Band gaps of crystals of space group Amm2

This table gives calculated values of band gaps for 8 crystals of space group Amm2. The calculations were done with HSE06@PBE in GPAW. The crystal structures used here had already been relaxed with PBE, which is a different method. Unlike the other columns, the mean atomic mass is simply worked out from the formula of each crystal.

\begin{tabular}{lrr}
\hline
crystal & band gap (eV) & mean atomic mass (u) \\
\hline
Rb5LiS6 & 2.47 & 52.2 \\
NbPb2AsO6 & 2.55 & 67.8 \\
WMoO6 & 3.05 & 47.0 \\
ZrHf2GeO8 & 4.02 & 54.1 \\
Ba2NbBiO6 & 1.77 & 67.3 \\
NbPb2BiO6 & 2.81 & 81.2 \\
TaPb2BiO6 & 2.70 & 90.0 \\
NbPb2SbO6 & 2.28 & 72.5 \\
\hline
\end{tabular}

The band gap ranges from 1.77 eV for Ba2NbBiO6 up to 4.02 eV for ZrHf2GeO8. Sorting the table by mean atomic mass does not put the band gap into any recognisable order. The 4 crystals that contain niobium have a mean band gap of 2.35 eV, while the rest have a mean of 3.06 eV.